# The maximum atomic spin moment and gap between filled and empty levels of point defects in crystals that contain tin

For 6 point defects in crystals that contain tin we list here the maximum atomic spin moment and gap between filled and empty levels, which were obtained from calculations with r2SCAN, carried out in VASP.

| crystal | crystal structure | defect | max. spin moment of an atom (μB) | gap between filled and empty levels (eV) |
|---|---|---|---|---|
| Ti3SnO8 | Immm | 3.12% N | 0.6 | 1.597 |
| SnO2 | rutile | 3.12% P | 0.4 | 0.938 |
| CaSnO3 | R-3 | Bi-doped, cell of 40 atoms | 0.2 | 0.432 |
| SnPb3O6 | R-3 | 8.33% In | 0.0 | 0.000 |
| CdSnO3 | Pnma | Ga-doped, cell of 40 atoms | 0.1 | 0.000 |
| Sn3N4 | Fd-3m | In-doped, cell of 28 atoms | 0.1 | 0.000 |

Comparing the maximum atomic spin moment with the gap between filled and empty levels, one finds that the two mostly rise together, a larger maximum atomic spin moment going with a larger gap between filled and empty levels in most of the table.